Distance to the site's neighbours, change in volume per atom and substitution energy computed for point defects in crystals that contain aluminium

The table lists the distance to the site's neighbours, change in volume per atom and substitution energy of 8 point defects in crystals that contain aluminium, calculated with MACE-MPA-0 in MACE 0.3.16.

```
crystal	crystal structure	defect	mean distance to neighbours (Å)	change in volume (%)	substitution energy (eV)
Al3BAs4	P3m1	O-doped, cell of 32 atoms	2.084	-4.63	-2.5
Al2SbP	R3m	Si-doped, cell of 28 atoms	2.418	-1.76	0.5
Ti4AlCdC2	P-6m2	Fe-doped, cell of 32 atoms	2.942	-0.89	1.8
Al2NiRu	P4/mmm	Cu-doped, cell of 32 atoms	2.735	-0.54	1.0
Ti2NbAlRu4	R-3m	Zn-doped, cell of 32 atoms	2.837	0.11	1.4
AlGaAsP	R3m	In-doped, cell of 28 atoms	2.591	1.79	0.9
NbAlO4	Pbcn	Cl-doped, cell of 48 atoms	2.403	2.42	2.4
AlGa3O6	R3	Cd-doped, cell of 40 atoms	2.231	3.81	6.8
```

There is a tendency for the substitution energy to be higher when the change in volume per atom is larger. In-doped AlGaAsP and Fe-doped Ti4AlCdC2 go against this tendency. In-doped AlGaAsP has the larger change in volume per atom (1.79 % against −0.89 %), yet its substitution energy is lower: 0.9 eV against 1.8 eV. Cd-doped AlGa3O6 has the highest substitution energy in the table, 6.8 eV, and O-doped Al3BAs4 has the lowest substitution energy, −2.5 eV. Each defect is neutral, and its energy is taken relative to the pure elements, with which atoms are exchanged.